## Calculated maximum shift of a host atom and maximum gap near the Fermi level of phosphorus vacancies

This entry collects the maximum shift of a host atom and maximum gap near the Fermi level of 9 phosphorus vacancies. The values are results of PBEsol calculations performed with the unnamed code.

```
crystal    crystal structure                                                              defect  max. shift of a host atom (Å)  max. gap near the Fermi level (eV)
GaIn3P4                 Amm2                 P vacancy (next to 1 Ga and 3 In), cell of 31 atoms                          0.695                                0.67
Ga5AsP4                   Cm                           P vacancy (site 4 of 4), cell of 29 atoms                          0.534                                0.56
SrCaCd4P4               C2/m           P vacancy (next to 2 Ca, 4 Cd and 1 Sr), cell of 29 atoms                          0.338                                0.53
Li6PBrO5               F-43m                                         P vacancy, cell of 51 atoms                          0.144                                3.85
AlPO4                    I-4  P vacancy, −1% biaxial strain in the (001) plane, cell of 47 atoms                          0.740                                3.28
BeSnAsP                   Cc                                         P vacancy, cell of 31 atoms                          0.466                                0.29
Al6GaP7                   Cm                           P vacancy (site 6 of 7), cell of 41 atoms                          0.348                                1.18
GaP                 wurtzite                                         P vacancy, cell of 35 atoms                          0.336                                0.63
Al4AsP3                 Amm2                           P vacancy (site 1 of 2), cell of 31 atoms                          0.624                                0.70
```

The largest maximum shift of a host atom in the table belongs to the P vacancy in AlPO4 (0.740 Å). The smallest is that of the P vacancy in Li6PBrO5 (0.144 Å). The maximum gap near the Fermi level and the maximum shift of a host atom do not appear to be related in any systematic way here.